Crystals of space group Amm2: density, mean nearest-neighbour distance and minimum direct gap

Below you will find 13 crystals of space group Amm2, together with their density, mean nearest-neighbour distance and minimum direct gap. These numbers were calculated using VASP and rev-vdW-DF2.

| crystal | density (g/cm³) | mean nearest-neighbour distance (Å) | minimum direct gap (eV) |
|---|---|---|---|
| Sn6SeS5 | 5.35 | 2.6281 | 0.19 |
| Pb2AsI | 7.76 | 2.9597 | 0.41 |
| BaSn2PbO6 | 7.93 | 2.1809 | 1.51 |
| Al2B4As3N3 | 3.34 | 1.7047 | 0.85 |
| MoSiN2F4 | 3.12 | 1.7107 | 2.36 |
| MgGeO2 | 4.53 | 2.0005 | 1.52 |
| MgSnO2 | 5.22 | 2.1153 | 1.37 |
| ScNbF8 | 3.99 | 1.9575 | 4.10 |
| Sn6Se5S | 5.97 | 2.7217 | 0.20 |
| NbAlF8 | 3.33 | 1.7751 | 4.22 |
| MgPbO2 | 7.59 | 2.1574 | 1.28 |
| BSbN2 | 5.24 | 1.6068 | 1.63 |
| MoSiBr4N2 | 3.16 | 2.0141 | 1.79 |

The density ranges from 3.12 g/cm³ for MoSiN2F4 up to 7.93 g/cm³ for BaSn2PbO6. There is a tendency here: the larger the mean nearest-neighbour distance, the higher the density. It does not hold for every pair. Not every pair follows this. The density of MoSiBr4N2 (3.16 g/cm³) is lower than that of BSbN2 (5.24 g/cm³), even though MoSiBr4N2 has a larger mean nearest-neighbour distance, 2.0141 Å against 1.6068 Å.